Below are 17 point defects in crystals that contain gallium. The density of states near the Fermi level and substitution energy in the table come from r2SCAN calculations run in VASP 6.6.1.

```
crystal    crystal structure                      defect  DOS within 0.4 eV of the Fermi level (states/eV per atom)  substitution energy (eV)
Al3Ga3PN5               P3m1  Mg-doped, cell of 36 atoms                                                      0.034                      0.65
GaB5As3P3               P3m1  Ge-doped, cell of 36 atoms                                                      0.118                      1.74
GaIn2Sb3                P3m1  Sn-doped, cell of 24 atoms                                                      0.124                      0.76
Li2GaAu                F-43m  Si-doped, cell of 32 atoms                                                      0.283                      0.17
ZnGaAu                 P-62m  In-doped, cell of 27 atoms                                                      0.296                      1.38
YGa5Co                P4/mmm  Ni-doped, cell of 28 atoms                                                      0.330                     -0.16
Ti2GaC              P6_3/mmc   N-doped, cell of 32 atoms                                                      0.352                     -2.09
GaCuS2                  R-3m  Hg-doped, cell of 28 atoms                                                      0.354                      1.69
Ga2Mo2C             P6_3/mmc  Al-doped, cell of 40 atoms                                                      0.398                      0.01
Ba3Al3Ga2           P6_3/mmc  In-doped, cell of 32 atoms                                                      0.405                      0.04
SrGa2Au2                Cmme  Hg-doped, cell of 30 atoms                                                      0.411                      0.56
Mg6GaSb                 Pmm2  Sn-doped, cell of 32 atoms                                                      0.412                      0.08
LaMgGa                 P-62m  Sn-doped, cell of 27 atoms                                                      0.502                     -0.22
MgGaNi2              Heusler  Mn-doped, cell of 32 atoms                                                      0.517                     -0.31
Sc4GaPt3                R-3m  In-doped, cell of 32 atoms                                                      0.565                      0.43
Ti5Ga4              P6_3/mcm  Pb-doped, cell of 36 atoms                                                      0.925                      0.72
Ti2Ga               P6_3/mmc  Zn-doped, cell of 36 atoms                                                      1.001                      1.00
```

I could not find a consistent link between the density of states near the Fermi level and the substitution energy in these data. Compare N-doped Ti2GaC and Hg-doped GaCuS2: almost equal in density of states near the Fermi level (0.352 states/eV per atom vs. 0.354 states/eV per atom), yet the substitution energy differs clearly (-2.09 eV vs. 1.69 eV). All defects here are neutral. Their energies refer to atoms exchanged with the pure elements.